The table below lists electron affinity, ionisation energy and minimum direct gap for 8 single layers that contain oxygen. All values were calculated with PBE in VASP 6.6.1. Before these calculations, the structures were relaxed with PBEsol.

| crystal | electron affinity (eV) | ionisation energy (eV) | minimum direct gap (eV) |
|---|---|---|---|
| In2Cd2O5 | 6.7 | 7.7 | 1.030 |
| Zn2In2O5 | 6.6 | 8.0 | 1.545 |
| ZnSeO4 | 6.2 | 7.9 | 2.071 |
| ZnTeO4 | 6.0 | 8.1 | 2.433 |
| GeSnO4 | 5.4 | 8.4 | 3.198 |
| W2MoO6 | 5.2 | 6.4 | 1.756 |
| AlClO | 1.9 | 7.9 | 6.199 |
| AlHO2 | 1.4 | 5.7 | 4.271 |

- Crystals with a larger electron affinity mostly have a smaller minimum direct gap. It is a tendency, not a strict rule.
- Against this, ZnTeO4 has a larger electron affinity than W2MoO6 (6.0 eV against 5.2 eV). Its minimum direct gap, 2.433 eV, is larger than that of W2MoO6, 1.756 eV.
- AlClO comes out with the largest minimum direct gap, 6.199 eV. At the other end is In2Cd2O5, with 1.030 eV.